Crystals of space group P2/m that contain platinum compared by Poisson's ratio and volume per atom

Calculated values of Poisson's ratio and volume per atom for 7 crystals of space group P2/m that contain platinum are collected in the table. The calculations used EAM in LAMMPS.

| crystal | Poisson's ratio | volume per atom (Å³) |
|---|---|---|
| Fe4Ni5Pt | 0.34 | 11.3 |
| CoNi2Pt | 0.35 | 11.6 |
| FeNi2Pt | 0.36 | 11.7 |
| CoNiPt | 0.38 | 12.0 |
| FeNi2Pt3 | 0.38 | 12.7 |
| AgAu2Pt | 0.40 | 16.3 |
| Au2PdPt | 0.41 | 15.8 |

- On the whole, the crystals with a larger volume per atom are also those with a higher Poisson's ratio, with some exceptions.
- Compare AgAu2Pt with Au2PdPt: AgAu2Pt has the larger volume per atom, 16.3 Å³ against 15.8 Å³, and still its Poisson's ratio (0.40) is lower than that of Au2PdPt (0.41).
- For the 3 crystals that contain iron, the mean volume per atom comes to 11.9 Å³. The other crystals give a mean of 13.9 Å³.